**Calculated mean nearest-neighbour distance and band gap of sheets that contain sulfur**

17 sheets that contain sulfur are listed below with their mean nearest-neighbour distance and band gap. All values were calculated with PBE+D3(BJ) in VASP 6.6.1.

```
crystal,form,mean nearest-neighbour distance (Å),band gap (eV)
TiSn2Se3S3,2 layers,2.5311,0.0
As2Se2S,single layer,2.4430,1.0
NbCrS4,2 layers,2.3378,0.0
Ga2InSe2S,single layer,2.4433,1.9
GeSeS,2 layers,2.4800,0.0
BeSnS2,single layer,2.2186,1.6
Ta2WS6,single layer,2.4327,0.0
SiSeS,"turned 180°, Se over Si",2.3722,0.4
ZnAl2S4,single layer,2.2691,0.0
ReMoSeS3,2 layers,2.4081,0.0
TaNbSe2S2,2 layers,2.5006,0.0
Ga2SeS,"turned 180°, S over Se",2.4092,1.8
VPtSe3S,single layer,2.4197,0.0
TiSeS,"parallel, S over Se",2.4518,0.0
HfS2,"turned 180°, S over Hf",2.5387,1.1
ReMoS4,single layer,2.3903,0.0
Hf2SnS6,single layer,2.5228,1.1
```

Of all entries, HfS2 shows the largest mean nearest-neighbour distance (2.5387 Å) and BeSnS2 the smallest mean nearest-neighbour distance (2.2186 Å). No trend links the band gap to the mean nearest-neighbour distance among the listed crystals.